### Calculated values for films with (100) faces that contain oxygen: mean nearest-neighbour distance, work function, surface energy and band gap

Collected below are the mean nearest-neighbour distance, work function, surface energy and band gap of 13 films with (100) faces that contain oxygen, obtained from r2SCAN calculations carried out with the unnamed code.

```
crystal         crystal structure    film  mean nearest-neighbour distance (Å)  work function (eV)  surface energy (J/m²)  band gap (eV)
LaInO(100)                 P4/nmm   8.1 Å                               2.5368               2.817                  0.694            0.0
TiWO4(100)                   Pmma   3.9 Å                               1.8500               4.418                  0.754            0.0
ZrTi2O(100)                  Cmmm   7.0 Å                               2.1377               3.917                  1.970            0.0
Ba2Sr2P2O(100)             I4/mmm   7.2 Å                               2.7635               2.521                  0.911            0.0
Ba2CuO3(100)                 Immm   5.6 Å                               2.1205               2.882                  1.423            0.0
TaMoO4(100)                  Cmmm  13.9 Å                               1.9675               4.299                  0.919            0.0
Ba2PdO3(100)                 Immm   5.8 Å                               2.1740               2.908                  1.371            0.0
SrCu2O3(100)                 Cmmm   5.9 Å                               2.0028               3.969                  1.026            0.0
RuWO4(100)                   Cmmm   6.8 Å                               1.8880               5.822                  1.416            0.0
CaCu2O3(100)                 Pmmn   6.1 Å                               1.9128               3.931                  0.908            0.0
Y2BiO2(100)                I4/mmm   5.8 Å                               2.3446               3.104                  1.078            0.0
TiNbO4(100)                  Cmmm  13.2 Å                               1.9091               4.722                  0.776            0.0
Sr2Cu3O5(100)                Cmmm   5.8 Å                               1.9994               3.850                  1.033            0.0
```

- The mean nearest-neighbour distance ranges from 1.8500 Å for TiWO4(100) to 2.7635 Å for Ba2Sr2P2O(100).
- The table shows a general tendency for the mean nearest-neighbour distance to decrease with increasing work function, even if individual crystals depart from it.
- The tendency is not without exceptions. Thus Y2BiO2(100) has a larger work function than Ba2CuO3(100) (3.104 eV against 2.882 eV), yet its mean nearest-neighbour distance is larger: 2.3446 Å compared with 2.1205 Å.